**Calculated density of states near the Fermi level, defect formation energy and maximum shift of a host atom of point defects in crystals that contain carbon**

Here we collect the density of states near the Fermi level, defect formation energy and maximum shift of a host atom of 7 point defects in crystals that contain carbon. The values come from calculations with r2SCAN, run in the unnamed code.

| crystal | crystal structure | defect | DOS within 0.4 eV of the Fermi level (states/eV per atom) | defect formation energy (eV) | max. shift of a host atom (Å) |
|---|---|---|---|---|---|
| Hf2CN | P-3m1 | N-on-C antisite, cell of 36 atoms | 0.263 | -2.20 | 0.036 |
| Si2GeSnC2 | P3m1 | Si-on-Ge antisite (site 2 of 2), cell of 36 atoms | 0.087 | -0.25 | 0.030 |
| HfTa4C5 | R-3m | C vacancy (site 1 of 3), cell of 39 atoms | 0.296 | 1.51 | 0.067 |
| Zr4CN3 | Pmmm | N interstitial, cell of 33 atoms | 0.265 | 2.47 | 0.212 |
| WMoC | I-4m2 | W vacancy, cell of 29 atoms | 0.452 | 3.17 | 0.153 |
| HfWCN | P3m1 | N vacancy, cell of 35 atoms | 0.387 | 3.85 | 0.035 |
| Zr5Sn2C3 | R-3m | Zr vacancy (site 2 of 3), cell of 29 atoms | 0.319 | 4.54 | 0.156 |

The Zr vacancy in Zr5Sn2C3 has the highest defect formation energy in the table, 4.54 eV. The N-on-C antisite in Hf2CN has the lowest, -2.20 eV. In most cases, a higher density of states near the Fermi level comes with a higher defect formation energy. The W vacancy in WMoC and the Zr vacancy in Zr5Sn2C3 break the pattern. The density of states near the Fermi level is 0.452 states/eV per atom for the W vacancy in WMoC and 0.319 states/eV per atom for the Zr vacancy in Zr5Sn2C3. The defect formation energy is 3.17 eV for the W vacancy in WMoC and 4.54 eV for the Zr vacancy in Zr5Sn2C3, so that of the W vacancy in WMoC is lower. The density of states near the Fermi level of the N-on-C antisite in Hf2CN (0.263 states/eV per atom) is close to that of the N interstitial in Zr4CN3 (0.265 states/eV per atom). The defect formation energy is not. It is -2.20 eV for the N-on-C antisite in Hf2CN and 2.47 eV for the N interstitial in Zr4CN3. All defects are neutral, and their energies refer to exchange of atoms with the pure elements.